Mean nearest-neighbour distance and effective electron mass of crystals that contain selenium, as calculated

What you see in the table are the mean nearest-neighbour distance and effective electron mass of 13 crystals that contain selenium, calculated with r2SCAN using VASP 6.6.1.

```
crystal,structure,mean nearest-neighbour distance (Å),electron mass (mₑ)
Cd5TeSe3S,Imm2,2.6513,0.097
Cd4TeSe2S,Pmm2,2.6285,0.099
ZnCdSe2,P3m1,2.5077,0.110
Cd5HgSeS5,Cm,2.5573,0.121
Zn4AlGaAg2Se8,Amm2,2.4462,0.126
Zn5TeSeS3,Imm2,2.4004,0.162
Mg4As2Se,P-6m2,2.5334,0.165
MgZn5Se3S3,P3m1,2.3736,0.177
BeCd2SeS2,Imm2,2.2797,0.191
SrIn2Se4,Cccm,2.6821,0.231
Al2GaInSe6,Cm,2.4264,0.276
ZnCdPbSe3,P3m1,2.6189,0.576
Mg2PbSe2S,Cmc2_1,2.5290,0.949
```

Knowing the effective electron mass of a crystal here doesn't let you guess its mean nearest-neighbour distance. There is no clear pattern between them. Of all the crystals here, SrIn2Se4 has the largest mean nearest-neighbour distance, at 2.6821 Å, and BeCd2SeS2 has the smallest, at 2.2797 Å.